Point defects in crystals that contain oxygen: calculated maximum shift of a host atom, defect formation energy and outward shift of the neighbours

Calculated values of maximum shift of a host atom, defect formation energy and outward shift of the neighbours are reported here for 11 point defects in crystals that contain oxygen. They were obtained with MACE at the MACE-MPA-0 level.

| crystal | crystal structure | defect | max. shift of a host atom (Å) | defect formation energy (eV) | mean outward shift of neighbours (Å) |
|---|---|---|---|---|---|
| Zr3GeO8 | I-42m | O vacancy (3-fold site), cell of 47 atoms | 0.21 | 3.812 | 0.2 |
| SiGeSn2O8 | C2/m | Ge-on-Sn antisite, cell of 36 atoms | 0.13 | 0.043 | -0.1 |
| SiSn3O8 | C2/m | Sn vacancy (site 2 of 2), cell of 35 atoms | 0.21 | 10.347 | 0.1 |
| ScAl3O6 | R3 | Al vacancy (site 3 of 3), cell of 39 atoms | 0.46 | 10.978 | 0.1 |
| BaSrTiO4 | I4mm | Ba vacancy, cell of 34 atoms | 0.15 | 6.614 | 0.1 |
| Zn3In2O6 | R3m | O vacancy (site 6 of 6), cell of 32 atoms | 0.36 | 4.182 | 0.2 |
| Zn2AlGa3O8 | R-3m | Ga-on-Zn antisite, cell of 28 atoms | 0.08 | -0.115 | -0.1 |
| Li4SO3 | P3m1 | O vacancy (site 1 of 3), cell of 31 atoms | 0.28 | 1.127 | -0.3 |
| ZnCuO2 | P3m1 | O vacancy (site 1 of 6), cell of 47 atoms | 0.65 | 1.713 | 0.4 |
| LaYAl2O6 | R32 | Y vacancy, cell of 39 atoms | 0.30 | 11.097 | 0.3 |
| TiO2 | Fd-3m | O vacancy, cell of 23 atoms | 0.13 | 5.813 | 0.0 |

The O vacancy in ZnCuO2 shows the largest outward shift of the neighbours of all entries, 0.4 Å. At the other end of the range lies the O vacancy in Li4SO3, with -0.3 Å. As a rule, though not in every case, the maximum shift of a host atom is larger for crystals whose outward shift of the neighbours is larger. A comparison of the Ba vacancy in BaSrTiO4 and the O vacancy in Li4SO3 runs against this tendency. The Ba vacancy in BaSrTiO4 has the larger outward shift of the neighbours of the two (0.1 Å against -0.3 Å), while its maximum shift of a host atom (0.15 Å) is smaller than that of the O vacancy in Li4SO3 (0.28 Å). The defect energies correspond to neutral defects, referenced to the pure elements for any atoms added or removed.